## Calculated density and volume per atom for crystals that contain titanium

Below are calculated values of the density and volume per atom for 9 crystals that contain titanium. The method throughout was LDA, run in VASP 6.6.1. The mean atomic mass given in the table is simply taken from the formula of each crystal.

| crystal | structure | density (g/cm³) | volume per atom (Å³) | mean atomic mass (u) |
|---|---|---|---|---|
| TiH | P4_2/mmc | 4.3 | 9.42 | 24 |
| Y2Ti2O7 | Fd-3m | 5.2 | 11.25 | 35 |
| Ti3C2 | P6_3/mmc | 4.7 | 11.78 | 34 |
| Ti3AlC2 | P6_3/mmc | 4.4 | 12.15 | 32 |
| TiCo | CsCl type | 7.3 | 12.16 | 53 |
| Ti3AlC | Pm-3m | 4.4 | 13.87 | 37 |
| TiRh | CsCl type | 8.8 | 14.15 | 75 |
| TiMo | Cmmm | 8.0 | 15.00 | 72 |
| Ti3Sn | P6_3/mmc | 6.5 | 16.82 | 66 |

Volume per atom runs from 9.42 Å³ for TiH up to 16.82 Å³ for Ti3Sn. By and large, the volume per atom rises with the mean atomic mass. Crystals whose mean atomic mass is higher tend to have a volume per atom that is larger. Y2Ti2O7 goes against this: its mean atomic mass is higher than that of Ti3AlC2 (35 u against 32 u), yet its volume per atom is smaller (11.25 Å³ against 12.15 Å³).